**Densities across crystals that contain beryllium**

Here are calculated densities for 13 crystals that contain beryllium. The calculations were done with WC in SIESTA. The mean atomic mass is not a calculated result. It follows from the formula.

```
crystal	density (g/cm³)	mean atomic mass (u)
Mg3BeO4 (I-42m)	2.8	18.2
BeO (zinc blende)	3.0	12.5
BeCdNCl (P3m1)	4.2	42.7
CaBe2Ge2 (P4/nmm)	4.3	40.7
BeGa2O4 (P2_1/m)	4.4	30.4
ZnBe3Se4 (P3m1)	4.6	51.0
La2Be3As4 (P-6m2)	4.7	67.2
Be3HgSeS3 (P3m1)	4.8	50.3
Zn3BeO4 (I-42m)	5.4	33.6
BeCd3O4 (I-42m)	6.4	51.3
Be2HgTe2Se (I-4m2)	6.5	92.1
LiBeBi (P4/nmm)	6.6	75.0
HfBeSi (P6_3/mmc)	8.6	71.9
```

The highest density in the table belongs to HfBeSi (8.6 g/cm³), the lowest to Mg3BeO4 (2.8 g/cm³). Sorting by density puts the crystals roughly, but not exactly, in order of rising mean atomic mass.

Zn3BeO4 does not fit the trend. Compared with ZnBe3Se4, its density is higher (5.4 g/cm³ against 4.6 g/cm³), while its mean atomic mass is lower (33.6 u against 51.0 u). ZnBe3Se4 is less dense than Zn3BeO4 even though its atoms are heavier. The reason is that they take up more room, with a volume per atom of 18.25 Å³ against 10.33 Å³. Density is mean atomic mass over volume per atom, so the larger volume outweighs the extra mass. BeCd3O4 and Be2HgTe2Se are close in density, at 6.4 g/cm³ and 6.5 g/cm³, yet their mean atomic masses are 51.3 u and 92.1 u.